For 10 crystals that contain palladium, the densities of states near the Fermi level were calculated with r2SCAN in VASP, and the table gathers the results. The structures themselves come from an earlier relaxation with PBEsol. Mean atomic masses are fixed by the formula alone and are not outputs of the calculations.

| crystal | structure | mean atomic mass (u) | DOS within 0.2 eV of the Fermi level (states/eV per atom) |
|---|---|---|---|
| Pd3Pb | Cu3Au type | 131.6 | 0.30 |
| Pd4GeSn | P-6m2 | 102.8 | 0.43 |
| Ni3PdSi4 | Amm2 | 49.4 | 0.25 |
| MnPd3 | Cu3Au type | 93.5 | 0.76 |
| PdRu3Si4 | Amm2 | 65.2 | 0.43 |
| NiPd3Si3Ge | Pm | 66.9 | 0.25 |
| MnNi5PdPt | Pmmm | 81.2 | 0.89 |
| CuAu2Pd3Sn2 | Pmm2 | 126.8 | 0.35 |
| CoCuPd | P-3m1 | 76.3 | 0.77 |
| Fe6NiPd | P4/mmm | 62.5 | 0.67 |

Those that contain silicon, 3 in all, reach a mean density of states near the Fermi level of 0.31 states/eV per atom, while the remaining crystals average 0.60 states/eV per atom. No clear link between density of states near the Fermi level and mean atomic mass emerges from these rows.